We calculated formation energy and maximum zone-centre phonon frequency without LO shift for 9 crystals that contain bismuth with PBEsol, running the unnamed code. The values follow.

| crystal | formation energy (eV/atom) | max. phonon at Γ, no LO shift (cm⁻¹) |
|---|---|---|
| Ba2FeBiO6 (Fm-3m) | -1.96 | 597.6 |
| LaBi2 (Cmce) | -0.75 | 130.0 |
| Y4BiSbS4 (P4/mmm) | -1.36 | 339.5 |
| La4BiSbS4 (P4/mmm) | -1.49 | 308.0 |
| LaIn2BiO6 (R32) | -1.92 | 621.6 |
| EuIn2Bi2 (P-3m1) | -0.30 | 116.5 |
| CsRbBi2F8 (P2/m) | -2.56 | 421.5 |
| MgGeBi2 (I-42d) | 0.11 | 227.9 |
| BaBiAsO6 (P312) | -1.62 | 633.8 |

The maximum zone-centre phonon frequency without LO shift is highest for BaBiAsO6 and lowest for EuIn2Bi2. Crystals with a higher maximum zone-centre phonon frequency without LO shift mostly have a lower formation energy. The tendency fails for BaBiAsO6 and CsRbBi2F8: maximum zone-centre phonon frequency without LO shift 633.8 cm⁻¹ against 421.5 cm⁻¹, formation energy -1.62 eV/atom against -2.56 eV/atom. The crystal with the higher maximum zone-centre phonon frequency without LO shift, BaBiAsO6, has the higher formation energy. Mean maximum zone-centre phonon frequency without LO shift: 617.7 cm⁻¹ for the 3 crystals that contain oxygen, 257.2 cm⁻¹ for the others.